Calculations with HSE06 in the unnamed code were carried out for 6 crystals that contain silicon, and the resulting volume per atom and density are tabulated below. The mean atomic mass is not a calculated result but follows from the formula. No statement on whether these crystals can be made is implied by the calculations. Some of them have not been made and exist only on paper.

| crystal | structure | volume per atom (Å³) | mean atomic mass (u) | density (g/cm³) |
|---|---|---|---|---|
| CdAu2SiTe4 | I-42m | 30.79 | 130.6 | 7.0 |
| PdPtSiGe | Pmn2_1 | 15.48 | 100.6 | 10.8 |
| W3Si4 | I4/mmm | 13.68 | 94.8 | 11.5 |
| PdSi2 | Pnnm | 15.63 | 54.2 | 5.8 |
| Si3Ge4SnC8 | Fmm2 | 11.67 | 36.8 | 5.2 |
| Zn4Si3GeO12 | R3 | 8.63 | 30.5 | 5.9 |

Crystals with a higher mean atomic mass tend to have a larger volume per atom as well. This does not hold for PdPtSiGe and PdSi2. The mean atomic mass of PdPtSiGe is higher, 100.6 u against 54.2 u, while its volume per atom is smaller, 15.48 Å³ against 15.63 Å³. The volume per atom ranges from 8.63 Å³ for Zn4Si3GeO12 to 30.79 Å³ for CdAu2SiTe4.